## Table of minimum direct gaps for crystals that contain nitrogen

Calculations with G0W0@PBE in VASP yield the minimum direct gaps for 7 crystals that contain nitrogen. These values make up the table. A separate relaxation with PBEsol supplied the crystal structures. The mean atomic mass is not a result of the calculations. It follows directly from the formula.

```
crystal    structure  minimum direct gap (eV)  mean atomic mass (u)
Al2GaInN4        I-4                      3.3                    37
MgPbN2          R-3m                      0.9                    65
GaN        NiAs type                      2.6                    42
Sc2AlGaN4     P4/mmm                      1.7                    30
YInN2           P3m1                      1.3                    58
YScInN3         I4mm                      1.5                    48
Y3AlN4         P-43m                      1.5                    44
```

Crystals with a larger minimum direct gap tend to have a lower mean atomic mass. Al2GaInN4 and Sc2AlGaN4 form an exception. The minimum direct gap of Al2GaInN4 (3.3 eV) is larger than that of Sc2AlGaN4 (1.7 eV). Even so, the mean atomic mass of Al2GaInN4 (37 u) is higher than that of Sc2AlGaN4 (30 u).